**Computed Poisson's ratio, density, Debye temperature and Fermi velocity for crystals that contain indium**

Calculated values of the Poisson's ratio, density, Debye temperature and Fermi velocity are reported for 15 crystals that contain indium. The unnamed code was used throughout, with PBEsol as the method.

| crystal | structure | Poisson's ratio | density (g/cm³) | elastic Debye temperature (K) | mean Fermi velocity (×10⁵ m/s) |
|---|---|---|---|---|---|
| In2Pd | antifluorite | 0.363 | 8.7 | 214.5 | 11.7 |
| CsIn | Fd-3m | 0.236 | 5.6 | 136.8 | 3.4 |
| InSn | NiAs type | 0.411 | 6.8 | 124.9 | 10.4 |
| In2CuAg | Pmm2 | 0.406 | 8.9 | 167.3 | 9.7 |
| InCuAu2 | I4/mmm | 0.433 | 14.3 | 154.2 | 13.2 |
| InCuAu2 | P3m1 | 0.421 | 14.0 | 158.9 | 9.7 |
| InAuTe2 | R3m | 0.387 | 7.2 | 135.7 | 4.5 |
| MgIn3 | Cu3Au type | 0.404 | 6.4 | 141.6 | 12.8 |
| In2Ir | antifluorite | 0.369 | 11.1 | 215.5 | 8.2 |
| InAgAu | half-Heusler | 0.491 | 10.8 | 48.3 | 11.3 |
| InMo3 | P4/mmm | 0.319 | 10.0 | 359.4 | 3.3 |
| InCd2N | R-3m | 0.322 | 8.0 | 230.2 | 5.2 |
| AlInBi2 | Amm2 | 0.293 | 8.5 | 188.3 | 9.6 |
| Ti2InW | P4/mmm | 0.290 | 9.6 | 351.7 | 3.4 |
| InCuAg2 | P-6m2 | 0.372 | 9.7 | 220.5 | 10.5 |

A tendency for the Poisson's ratio to be higher in crystals whose Fermi velocity is higher can be seen in the table. Contrary to this tendency, In2Pd has a higher Fermi velocity than In2CuAg (11.7 ×10⁵ m/s against 9.7 ×10⁵ m/s), while its Poisson's ratio is lower (0.363 against 0.406). For In2CuAg and AlInBi2, the Fermi velocity is practically identical, at 9.7 ×10⁵ m/s and 9.6 ×10⁵ m/s, whereas the Poisson's ratio differs markedly, at 0.406 and 0.293. The mean Fermi velocity amounts to 10.8 ×10⁵ m/s for the 4 crystals that contain copper and to 7.6 ×10⁵ m/s for the others.